Effective electron mass, elastic constant C12 and elastic constant C13 for crystals that contain bromine

For 11 crystals that contain bromine, the effective electron mass, elastic constant C12 and elastic constant C13 were calculated in VASP at the PBEsol level and are listed in the table.

| crystal | structure | electron mass (mₑ) | C12 (GPa) | C13 (GPa) |
|---|---|---|---|---|
| K3I2Br | P4/mmm | 0.31 | 4 | 4.7 |
| Rb3I2Br | P4/mmm | 0.29 | 5 | 5.9 |
| Rb2Mg2I3Br3 | P-6m2 | 0.29 | 9 | 4.6 |
| CsZnBr3 | P6_3/mmc | 0.30 | 10 | 5.5 |
| Cs3I2Br | I4/mmm | 0.35 | 12 | 2.8 |
| In3IBr2 | P-6m2 | 0.15 | 15 | 20.6 |
| Ca2PBr | R-3m | 0.44 | 23 | 21.4 |
| BaBrF | P4/nmm | 0.50 | 27 | 34.8 |
| Rb2Li2Br2O | I4/mmm | 0.35 | 37 | 3.8 |
| La2Br3F3 | P-6 | 1.41 | 37 | 43.3 |
| Sc2BiBrO4 | P4/mmm | 0.84 | 90 | 61.2 |

Crystals with a larger effective electron mass mostly have a higher elastic constant C12 as well. An exception appears with K3I2Br, whose effective electron mass of 0.31 mₑ exceeds that of In3IBr2 (0.15 mₑ). Its elastic constant C12, 4 GPa, is nevertheless lower than that of In3IBr2, 15 GPa. Crystals that contain iodine (5 of them) average 0.28 mₑ in effective electron mass, compared with 0.64 mₑ for the remaining entries. Of all entries, La2Br3F3 reaches the largest effective electron mass with 1.41 mₑ, while In3IBr2 stays at 0.15 mₑ, the smallest value listed.